Listed below are 11 silicon vacancies. Their maximum shift of a host atom and outward shift of the neighbours were calculated in MACE with MACE-MPA-0.

```
crystal     crystal structure                                                                               defect  max. shift of a host atom (Å)  mean outward shift of neighbours (Å)
NiPtIr2Si4                 Pm                                           Si vacancy (site 3 of 4), cell of 31 atoms                          0.147                                -0.009
SiO2                 P4_12_12                                                         Si vacancy, cell of 23 atoms                          0.414                                 0.001
RuWSi                   P-62m                                           Si vacancy (9-fold site), cell of 26 atoms                          0.280                                -0.106
SiSnC2                  P-4m2                                                         Si vacancy, cell of 31 atoms                          0.316                                 0.315
Ni5Pt3Si8                  Pm                                           Si vacancy (site 1 of 8), cell of 31 atoms                          0.115                                 0.007
SiC                    Cmc2_1  Si vacancy (site 1 of 2), +2% biaxial strain in the (11-20) plane, cell of 31 atoms                          0.244                                 0.197
TiSiO4                  P-6m2                                                         Si vacancy, cell of 35 atoms                          0.284                                -0.090
MgSiO3                   Pnma                                                         Si vacancy, cell of 39 atoms                          0.369                                 0.176
Si14SnC                 P-42m                                           Si vacancy (site 5 of 5), cell of 31 atoms                          0.411                                -0.347
Ta3NbSiC3                Immm                                                         Si vacancy, cell of 31 atoms                          0.135                                -0.109
SiGe2Sn                 P-4m2                                                         Si vacancy, cell of 31 atoms                          0.368                                -0.326
```

No clear link between outward shift of the neighbours and maximum shift of a host atom appears here. The Si vacancy in SiSnC2 has the largest outward shift of the neighbours (0.315 Å), and the Si vacancy in Si14SnC has the smallest outward shift of the neighbours (-0.347 Å).